We calculated the volume per atom, formation energy and band gap of 10 crystals of three elements with AM05, using SIESTA. The table shows the results. The column for mean atomic mass follows from the formula of each crystal and does not depend on the calculations. The band gaps here come from AM05, which usually gives smaller values than measurements.

```
crystal    structure  volume per atom (Å³)  formation energy (eV/atom)  mean atomic mass (u)  band gap (eV)
LuPO4       I4_1/amd                 11.46                     −3.1077                    45           5.96
NaTi2O4       spinel                 11.50                     −2.9054                    26           0.00
SrTlI3          Cmcm                 41.78                     −1.5819                   135           3.36
TiNb3N2         Imm2                 13.07                     −1.1577                    59           0.00
Pb4IBr7           Cm                 38.52                     −0.9759                   126           2.53
Na3SbS4        I-43m                 23.35                     −0.7699                    40           1.69
Ga2InN3         Imm2                 12.83                     −0.4491                    49           0.76
ZnCd3Se4        Cmmm                 21.55                     −0.4449                    90           0.00
Al2Cu3Ag3       Pmm2                 14.31                     −0.0589                    71           0.00
InCu9Sn2       P-6m2                 14.69                      0.3376                    77           0.00
```

- Crystals with a larger volume per atom mostly have a higher mean atomic mass as well.
- An exception is Na3SbS4, whose volume per atom of 23.35 Å³ is larger than that of TiNb3N2 (13.07 Å³), while its mean atomic mass, 40 u, is lower than that of TiNb3N2, 59 u.
- Among these crystals, the volume per atom is largest for SrTlI3 (41.78 Å³) and smallest for LuPO4 (11.46 Å³).